## Crystals of space group Cm: lattice parameter c, mean nearest-neighbour distance, lattice parameter b and net spin moment per atom

Calculations with vdW-DF-cx in SIESTA gave the lattice parameter c, mean nearest-neighbour distance, lattice parameter b and net spin moment per atom of the 8 crystals of space group Cm in this table.

\begin{tabular}{lrrrr}
\hline
crystal & c (Å) & mean nearest-neighbour distance (Å) & b (Å) & net moment per atom (μB) \\
\hline
Mn3AlAuO8 & 4.96 & 1.8837 & 5.8003 & 0.674 \\
Mn3InAuO8 & 4.98 & 1.9281 & 5.7730 & 0.675 \\
VGaAs2I2 & 5.94 & 2.5969 & 3.7187 & 0.117 \\
VAlAs2I2 & 6.10 & 2.5888 & 3.7248 & 0.136 \\
VInAs2I2 & 6.21 & 2.6422 & 3.8067 & 0.140 \\
ScVAs2I2 & 6.61 & 2.6322 & 3.8136 & 0.328 \\
BaSr2CdFe2O6 & 6.73 & 2.1066 & 5.7425 & 0.517 \\
MnCdS2 & 6.96 & 2.4323 & 4.0539 & 1.250 \\
\hline
\end{tabular}

- The largest net spin moment per atom belongs to MnCdS2, at 1.250 μB, and the smallest net spin moment per atom to VGaAs2I2, at 0.117 μB.
- As a tendency, the lattice parameter b is larger where the net spin moment per atom is larger.
- An exception: MnCdS2 has a larger net spin moment per atom than Mn3AlAuO8 (1.250 μB against 0.674 μB), and still its lattice parameter b of 4.0539 Å is smaller than that of Mn3AlAuO8, 5.8003 Å.
- Across VAlAs2I2 0.136 μB, VGaAs2I2 0.117 μB, VInAs2I2 0.140 μB, where one element moves down its group, the net spin moment per atom shows no steady trend.
- Those that contain manganese, 3 in all, average 0.866 μB in net spin moment per atom. The remaining crystals average 0.248 μB.